This table holds calculated minimum direct gap, ionisation energy and electron affinity for 8 films with (11-20) faces that contain sulfur. The method is PBE+D3(BJ), the program CP2K. The crystal structures come from an earlier relaxation with PBEsol.

<table>
<tr><th>crystal</th><th>crystal structure</th><th>film</th><th>minimum direct gap (eV)</th><th>ionisation energy (eV)</th><th>electron affinity (eV)</th></tr>
<tr><td>ZnSiCS(11-20)</td><td>R3m</td><td>9.9 Å</td><td>1.256</td><td>4.876</td><td>3.850</td></tr>
<tr><td>Zn3TeSeS(11-20)</td><td>P3m1</td><td>8.1 Å</td><td>2.001</td><td>5.399</td><td>3.398</td></tr>
<tr><td>Hg2SeS(11-20)</td><td>P3m1</td><td>8.5 Å</td><td>0.924</td><td>5.494</td><td>4.569</td></tr>
<tr><td>Cd2HgSeS2(11-20)</td><td>P3m1</td><td>6.3 Å</td><td>1.422</td><td>5.627</td><td>4.204</td></tr>
<tr><td>Zn2SeS(11-20)</td><td>R3m</td><td>7.8 Å</td><td>2.241</td><td>5.856</td><td>3.615</td></tr>
<tr><td>CdZnS2(11-20)</td><td>R3m</td><td>5.9 Å</td><td>2.091</td><td>5.925</td><td>3.834</td></tr>
<tr><td>Zn3HgS4(11-20)</td><td>P3m1</td><td>5.8 Å</td><td>2.178</td><td>6.052</td><td>3.874</td></tr>
<tr><td>ZnS(11-20)</td><td>wurtzite</td><td>7.6 Å</td><td>2.795</td><td>6.221</td><td>3.425</td></tr>
</table>

Crystals with a larger minimum direct gap mostly have a higher ionisation energy as well. Compare ZnSiCS(11-20) with Hg2SeS(11-20): minimum direct gap 1.256 eV against 0.924 eV, ionisation energy 4.876 eV against 5.494 eV. The minimum direct gap of ZnSiCS(11-20) is larger, and still its ionisation energy is lower. Averaged over the 3 crystals that contain mercury, the minimum direct gap is 1.508 eV, against 2.077 eV for the others. Of all entries, ZnS(11-20) has the largest minimum direct gap (2.795 eV) and Hg2SeS(11-20) the smallest (0.924 eV).